The table lists the elastic constant C11 and formation energy of 16 crystals of space group R-3c, which we calculate with SevenNet-l3i5 in SevenNet.

```
crystal    C11 (GPa)  formation energy (eV/atom)
CuAg2Sn3       71.90                      0.0356
CdCS3          71.71                      0.0073
Ni2CuSn3      116.82                     -0.1602
GaInSe3        60.21                     -0.3061
CuPd2Sn3      104.64                     -0.3475
Zr3C2         273.00                     -0.7169
CuBiO3        190.55                     -0.7493
ScInSe3        89.07                     -1.0016
LiBiO3        175.00                     -1.1839
In2O3         255.58                     -1.5626
Ga2O3         347.35                     -1.8192
Zr3O2         302.03                     -2.0921
LiTaO3        274.68                     -2.6954
Sr3LiTaO6     165.54                     -2.8289
Ca4ZrO6       118.19                     -2.9723
Al2O3         438.69                     -3.0195
```

With 438.69 GPa, Al2O3 tops the table in elastic constant C11, and GaInSe3 comes last with 60.21 GPa. Crystals with a higher elastic constant C11 tend to have a lower formation energy, although the trend is not strict. Zr3C2 departs from this trend: its elastic constant C11 is higher than that of Ca4ZrO6 (273.00 GPa against 118.19 GPa), yet its formation energy is higher (-0.7169 eV/atom against -2.9723 eV/atom).